## Crystals that contain sulfur: calculated density and volume per atom

This table collects the density and volume per atom of 9 crystals that contain sulfur. Each value was calculated in SIESTA 5.4.2 with PBEsol+D3(BJ).

| crystal | density (g/cm³) | volume per atom (Å³) |
|---|---|---|
| Li8S3O (Pm-3m) | 1.8 | 12.814 |
| Cu3AsS4 (Pmn2_1) | 4.7 | 17.410 |
| AlGa2InS6 (R3) | 4.2 | 18.540 |
| CaMgS2 (P4/mmm) | 2.7 | 19.549 |
| CdZnS2 (R3m) | 4.7 | 21.559 |
| Bi2S3 (R-3m) | 7.0 | 24.241 |
| CdHgSeS (P3m1) | 6.6 | 26.542 |
| Bi2Sb2Te5S (P1) | 7.3 | 30.426 |
| Bi4Sb4Te10SeS (P1) | 7.3 | 30.690 |

The volume per atom and the density tend to rise together: where the volume per atom is larger, the density is mostly higher too. The comparison of CaMgS2 with Cu3AsS4 departs from the trend: the volume per atom is 19.549 Å³ for CaMgS2 and 17.410 Å³ for Cu3AsS4, but the density is 2.7 g/cm³ and 4.7 g/cm³, so CaMgS2 has the lower value. Throughout, density is taken as the mean atomic mass divided by the volume per atom. The conversion from u per Å³ to g/cm³ is a factor of 1.6605. Among these crystals, Bi4Sb4Te10SeS has the largest volume per atom, at 30.690 Å³, and Li8S3O the smallest, at 12.814 Å³. The mean volume per atom is 28.452 Å³ among the 3 crystals that contain bismuth and 19.402 Å³ among the others.